## Crystals of space group R3m that contain carbon: lattice parameter c and maximum zone-centre phonon frequency without LO shift

Below are the calculated lattice parameter c and maximum zone-centre phonon frequency without LO shift of 6 crystals of space group R3m that contain carbon. All values were obtained with HSE06 in the unnamed code.

| crystal | c (Å) | max. phonon at Γ, no LO shift (cm⁻¹) |
|---|---|---|
| Ti7TaC4 | 14.86 | 761.13 |
| Ti7NbC4 | 14.85 | 750.33 |
| TaMoCN | 15.35 | 742.66 |
| V2GaC | 19.37 | 707.74 |
| Ta2GaC | 20.61 | 685.36 |
| GaMo2C | 19.86 | 673.93 |

Where the lattice parameter c is larger, the maximum zone-centre phonon frequency without LO shift is usually lower. The tendency does not hold for Ti7TaC4 and Ti7NbC4. The lattice parameter c of Ti7TaC4 is larger, 14.86 Å against 14.85 Å, but its maximum zone-centre phonon frequency without LO shift, 761.13 cm⁻¹, is higher than that of Ti7NbC4, 750.33 cm⁻¹.